Collected here are the mean nearest-neighbour distance and surface energy of 15 films that contain aluminium. None of the values is taken from experiment, since each was obtained in a MACE-MPA-0 calculation with MACE.

| crystal | crystal structure | film | mean nearest-neighbour distance (Å) | surface energy (J/m²) |
|---|---|---|---|---|
| Al2Cu(110) | antifluorite | 8.2 Å | 2.49 | 1.136 |
| AlInSbP(11-20) | R3m | 4.2 Å | 2.46 | 0.303 |
| AlCo2Si2(0001) | P-3m1 | 18.5 Å | 2.29 | 1.652 |
| Nb2AlC(10-10) | P6_3/mmc | 5.4 Å | 2.25 | 2.515 |
| AlInCu2Se4(11-20) | P-3m1 | 5.9 Å | 2.40 | 0.188 |
| Al3CoNi(010) | Imm2 | 3.6 Å | 2.38 | 1.602 |
| Mn3Zn2Al(110) | P4/mmm | 3.9 Å | 2.63 | 1.635 |
| AlP(10-10) | wurtzite | 10.0 Å | 2.33 | 0.778 |
| MgAlAu2(10-10) | P6_3/mmc | 3.8 Å | 2.69 | 1.097 |
| Al2CuRu(110) | P4/mmm | 10.7 Å | 2.55 | 1.604 |
| AlInO3(11-20) | R3c | 7.7 Å | 1.91 | 1.218 |
| HfAl3(100) | I4/mmm | 9.8 Å | 2.80 | 1.624 |
| AlCo(001) | P2_13 | 4.6 Å | 2.31 | 1.900 |
| AlIn2As3(11-20) | P3m1 | 8.5 Å | 2.56 | 0.461 |
| NbAlRu2(110) | Heusler | 8.7 Å | 2.65 | 2.352 |

Across this table, the mean nearest-neighbour distance and the surface energy show no clear relation to each other. The mean nearest-neighbour distance spans a range from 1.91 Å for AlInO3(11-20) up to 2.80 Å for HfAl3(100).